The defect formation energy, maximum shift of a host atom and density of states near the Fermi level given here for 10 hafnium vacancies are computed values. They come from PBE calculations carried out with VASP.

```
crystal	crystal structure	defect	defect formation energy (eV)	max. shift of a host atom (Å)	DOS within 0.4 eV of the Fermi level (states/eV per atom)
Hf	hcp	Hf vacancy, cell of 35 atoms	2.23	0.0	0.93
Hf2Ge	I4/mcm	Hf vacancy, −2% biaxial strain in the (001) plane, cell of 23 atoms	2.76	0.2	0.68
Zr2HfTiN2	Amm2	Hf vacancy, cell of 23 atoms	3.31	0.2	0.63
HfTiN2	P4/mmm	Hf vacancy, cell of 31 atoms	3.10	0.1	0.38
HfSi	Pnma	Hf vacancy, cell of 31 atoms	3.45	0.1	0.37
Hf3TiN4	Pmm2	Hf vacancy (site 1 of 3), cell of 31 atoms	3.72	0.1	0.30
Zr2HfN3	P-3m1	Hf vacancy, cell of 35 atoms	2.76	0.1	0.28
ZrHfN2	P-6m2	Hf vacancy, cell of 35 atoms	3.73	0.1	0.27
HfC	rock salt	Hf vacancy, cell of 31 atoms	9.01	0.1	0.25
ZrHf3CN3	I4mm	Hf vacancy (next to 2 C and 4 N), cell of 31 atoms	3.88	0.1	0.22
```

Of all crystals listed, the Hf vacancy in HfC has the highest defect formation energy (9.01 eV). The Hf vacancy in Hf has the lowest defect formation energy (2.23 eV). Density of states near the Fermi level and defect formation energy tend to move in opposite directions. Where the density of states near the Fermi level is higher, the defect formation energy is usually lower. Compare the Hf vacancy in Zr2HfTiN2 with the Hf vacancy in Zr2HfN3. The density of states near the Fermi level is 0.63 states/eV per atom for the Hf vacancy in Zr2HfTiN2 and 0.28 states/eV per atom for the Hf vacancy in Zr2HfN3. The defect formation energy, however, is 3.31 eV for the Hf vacancy in Zr2HfTiN2 and 2.76 eV for the Hf vacancy in Zr2HfN3, so that of the Hf vacancy in Zr2HfTiN2 is higher. All defects are neutral. Their energies refer to atoms exchanged with the pure elements.